# Calculated shear modulus, longitudinal speed of sound and elastic constant C44 of crystals that contain cobalt

Below are 16 crystals that contain cobalt with their shear modulus, longitudinal speed of sound and elastic constant C44, each calculated with PET-OMat-S using UPET 0.3.1.

```
crystal      structure  shear modulus (GPa)  longitudinal speed of sound (km/s)  C44 (GPa)
Al2CoRu        Heusler                107.5                                6.83      119.0
Co3Ni       Cu3Au type                 95.7                                5.82      140.3
MgCo4S6            R-3                 57.8                                6.32       56.9
Fe9CoPt2        P4/mmm                 61.1                                4.86      108.2
CdCoO2          P4/mmm                 50.2                                5.47       52.5
LiInCo4Se8       F-43m                 16.1                                3.87       23.4
Al5CoAg2         P-3m1                 27.6                                4.84       22.5
Cs2NaCoF6        Fm-3m                 16.2                                3.56       23.2
Li6CoSn2         P-62m                 17.7                                3.99       11.3
Li2MnCo3O8         R3m                 57.5                                6.48       43.9
InCo2Ni         I4/mmm                 45.8                                4.78       66.4
CoWGe            P-62m                 94.1                                5.23      107.0
Co6SiGe2           P-6                 84.9                                5.90       95.5
Nb3Co7W3           R3m                105.9                                5.53       84.3
AlFeCo2         P4/mmm                 99.0                                6.60      137.8
MgCo4NiO8        F-43m                 58.5                                7.00       79.2
```

Of all the crystals listed, MgCo4NiO8 has the highest longitudinal speed of sound (7.00 km/s) and Cs2NaCoF6 the lowest (3.56 km/s). Crystals with a higher shear modulus mostly have a higher longitudinal speed of sound as well, though the trend is not strict. Compare Nb3Co7W3 and MgCo4NiO8. The shear modulus is higher for Nb3Co7W3 (105.9 GPa against 58.5 GPa), but the longitudinal speed of sound of Nb3Co7W3 is lower (5.53 km/s against 7.00 km/s), contrary to the trend.